We calculated the surface energy and mean nearest-neighbour distance of 7 films with (010) faces with MACE-MPA-0 as implemented in MACE 0.3.16, and the values are collected in the table.

```
crystal,crystal structure,film,surface energy (J/m²),mean nearest-neighbour distance (Å)
AlIn2As2P(010),Cm,6.3 Å,0.6,2.461
Al3InAs4(010),Cm,4.1 Å,0.5,2.458
CoB(010),Pnma,4.6 Å,2.7,1.967
FeTe2(010),Pnnm,12.3 Å,0.5,2.491
MgCd3O4(010),Amm2,8.7 Å,1.6,2.082
Cd4PbS5(010),C2/m,5.8 Å,0.5,2.687
ZrTi3O8(010),Cmmm,10.0 Å,0.7,1.932
```

The surface energy tended to be lower where the mean nearest-neighbour distance was larger, with some exceptions. For AlIn2As2P(010) and Al3InAs4(010), the relation was reversed: AlIn2As2P(010) had the larger mean nearest-neighbour distance (2.461 Å, compared with 2.458 Å), yet its surface energy (0.6 J/m²) was higher than that of Al3InAs4(010) (0.5 J/m²).